These are calculated values, not measured ones: minimum direct gaps for 6 crystals that contain arsenic, computed with HSE03 using VASP. All geometries come from an earlier relaxation with PBEsol. The mean atomic mass is given by the composition, so it does not come out of the calculations.

| crystal | structure | minimum direct gap (eV) | mean atomic mass (u) |
|---|---|---|---|
| GaAsO4 | P3_121 | 4.930 | 34.8 |
| InAsO4 | P3_121 | 4.058 | 42.3 |
| Al6SbAs2P3 | C2 | 1.668 | 43.9 |
| Sr3AsCl3 | Pm-3m | 2.130 | 63.4 |
| NbFeAs | half-Heusler | 2.099 | 74.6 |
| Cd3As2 | P4_2/nmc | 0.271 | 97.4 |

There is a tendency for the minimum direct gap to be smaller where the mean atomic mass is higher. An exception to this is Sr3AsCl3 compared with Al6SbAs2P3. Its mean atomic mass is higher (63.4 u against 43.9 u), and still its minimum direct gap (2.130 eV) is larger than that of Al6SbAs2P3 (1.668 eV). The minimum direct gap ranges from 0.271 eV for Cd3As2 up to 4.930 eV for GaAsO4.